# Calculated values of volume per atom, density of states near the Fermi level and Fermi velocity: crystals that contain platinum

This entry collects volume per atom, density of states near the Fermi level and Fermi velocity for 9 crystals that contain platinum. The values come from r2SCAN calculations carried out in VASP. The mean atomic mass column is derived from the formula, not from the calculations.

```
crystal,structure,volume per atom (Å³),DOS within 0.2 eV of the Fermi level (states/eV per atom),mean atomic mass (u),mean Fermi velocity (×10⁵ m/s)
CoNiPt,I4mm,12.4,0.80,104.2,4.1
TiFeNiPt,P4mm,13.6,0.75,89.4,3.3
Co3Pt,Cu3Au type,12.2,0.69,93.0,4.1
CoPdPtRu,Pmmm,14.2,0.69,115.4,4.2
Ga2NiPt,P4/mmm,13.4,0.44,98.3,6.9
PtSi,rock salt,15.8,0.39,111.6,10.1
Al2Pt,P4/mmm,17.4,0.39,83.0,8.4
GaInPt,half-Heusler,19.8,0.37,126.5,11.3
PtIrSi,half-Heusler,15.0,0.28,138.5,11.2
```

CoNiPt has the highest density of states near the Fermi level in the table, at 0.80 states/eV per atom, while PtIrSi has the lowest, at 0.28 states/eV per atom. On the whole, the Fermi velocity tends to be lower where the density of states near the Fermi level is higher. Compare CoNiPt and TiFeNiPt: the density of states near the Fermi level is higher for CoNiPt (0.80 states/eV per atom as opposed to 0.75 states/eV per atom), yet the Fermi velocity of CoNiPt is higher, at 4.1 ×10⁵ m/s against 3.3 ×10⁵ m/s. Crystals that contain cobalt, of which there are 3, have a mean density of states near the Fermi level of 0.73 states/eV per atom. The rest average 0.44 states/eV per atom.